## Calculated maximum zone-centre phonon frequency without LO shift and formation energy of crystals of space group I4mm that contain oxygen

This table reports calculated maximum zone-centre phonon frequency without LO shift and formation energy for 8 crystals of space group I4mm that contain oxygen. The calculations were made with SevenNet-0 in SevenNet. The column of mean atomic masses is derived from the formulas alone.

```
crystal         mean atomic mass (u)  max. phonon at Γ, no LO shift (cm⁻¹)  formation energy (eV/atom)
SnPbSeO2                       87.38                                480.72                      -0.915
ZrTiGe2O6                      38.03                                893.64                      -2.224
SnPbTeO2                       97.10                                455.73                      -0.943
Sr2CaZr2O7                     42.48                                738.11                      -3.133
Ba3SrZr2Nb2O12                 52.99                                753.79                      -3.011
SnPbSO2                        77.99                                510.09                      -0.861
Sr3HfTiO7                      50.10                                695.27                      -3.203
TiCuPbO4                       54.66                                639.88                      -1.549
```

ZrTiGe2O6 has the highest maximum zone-centre phonon frequency without LO shift in the table, at 893.64 cm⁻¹, while SnPbTeO2 has the lowest, at 455.73 cm⁻¹. Where one crystal has a higher mean atomic mass than another, its maximum zone-centre phonon frequency without LO shift is in most cases lower. Compared with Sr2CaZr2O7, Ba3SrZr2Nb2O12 has a higher mean atomic mass, 52.99 u against 42.48 u. Its maximum zone-centre phonon frequency without LO shift, however, is higher: 753.79 cm⁻¹ for Ba3SrZr2Nb2O12 and 738.11 cm⁻¹ for Sr2CaZr2O7. For SnPbSO2 510.09 cm⁻¹, SnPbSeO2 480.72 cm⁻¹, SnPbTeO2 455.73 cm⁻¹, which varies only one element down a group of the periodic table, the maximum zone-centre phonon frequency without LO shift falls from each member to the next. Of the crystals in the table, 3 contain tin. Their mean maximum zone-centre phonon frequency without LO shift is 482.18 cm⁻¹, compared with 744.14 cm⁻¹ for the remaining ones. Whether each of these crystals can actually be made is not shown by such calculations. Some are known only on paper.